The densities of crystals that contain nickel, as calculated

Below, the densities are listed for 9 crystals that contain nickel. These values were obtained from calculations with PBEsol in Quantum ESPRESSO. No calculation was needed for the mean atomic mass, since it follows from the formula.

| crystal | structure | mean atomic mass (u) | density (g/cm³) |
|---|---|---|---|
| NbAl2Ni | I-4m2 | 51 | 5.931 |
| FeNiPdPt | P2/m | 104 | 13.243 |
| Al4NiCu2Pt | Pmmm | 61 | 7.835 |
| GaNi3N | Pm-3m | 52 | 8.312 |
| NiRuSiGe | Pmn2_1 | 65 | 8.168 |
| FeNiMo | P3m1 | 70 | 9.337 |
| FeNi | Fd-3m | 57 | 8.779 |
| Al2Ni2Cu | I4/mmm | 47 | 6.572 |
| NiPdGe | P-62m | 79 | 9.948 |

The highest density in the table is found for FeNiPdPt (13.243 g/cm³), and the lowest for NbAl2Ni (5.931 g/cm³). Where the mean atomic mass is higher, the density is mostly higher too. This does not hold for Al4NiCu2Pt and GaNi3N. The mean atomic mass of Al4NiCu2Pt is higher (61 u against 52 u), but its density is lower, at 7.835 g/cm³ against 8.312 g/cm³. For Al4NiCu2Pt a volume per atom of 12.950 Å³ is found, compared with 10.381 Å³ for GaNi3N. Density being the mean atomic mass over the volume per atom, this larger volume accounts for Al4NiCu2Pt being less dense than GaNi3N despite its heavier atoms. Averaged over the 3 crystals that contain aluminium, the density comes to 6.779 g/cm³. The other crystals give a mean of 9.631 g/cm³. Calculations of this kind do not show whether all of these crystals can be made, and some of them exist only on paper.